### Results for crystals that contain thallium (density, volume per atom and band gap)

Here are 11 crystals that contain thallium. For each I give the density, volume per atom and band gap as I calculated them at the PBEsol level with Quantum ESPRESSO 7.5. These results don't show which of the crystals can be made. Some of them exist only on paper.

| crystal | structure | density (g/cm³) | volume per atom (Å³) | band gap (eV) |
|---|---|---|---|---|
| Tl4AsF | R-3m | 9.88 | 25.519 | 0.00 |
| Ti3TlN | Pm-3m | 8.36 | 14.376 | 0.00 |
| Tl3Cu5O4 | Cm | 8.20 | 16.790 | 0.28 |
| TlSn2SbO6 | Amm2 | 7.95 | 13.784 | 0.84 |
| TlBr | CsCl type | 7.91 | 29.844 | 1.58 |
| TlCl | CsCl type | 7.48 | 26.607 | 1.79 |
| TlSbO3 | R-3 | 7.02 | 17.705 | 2.38 |
| CaScTlN2 | R3m | 6.77 | 15.579 | 1.82 |
| GaTlAsP | Pmm2 | 6.37 | 24.779 | 0.00 |
| ZrAlTlAs2 | P-4m2 | 5.98 | 26.243 | 0.00 |
| TlCu2Se2O10 | C2/m | 4.83 | 14.874 | 0.00 |

With a volume per atom of 26.607 Å³, TlCl is close to ZrAlTlAs2 at 26.243 Å³. Their band gaps, though, are 1.79 eV and 0.00 eV. I can't find any clear relation between volume per atom and band gap in this table. Among the 3 crystals that contain arsenic, the mean band gap is 0.00 eV, compared with 1.09 eV for the remaining ones.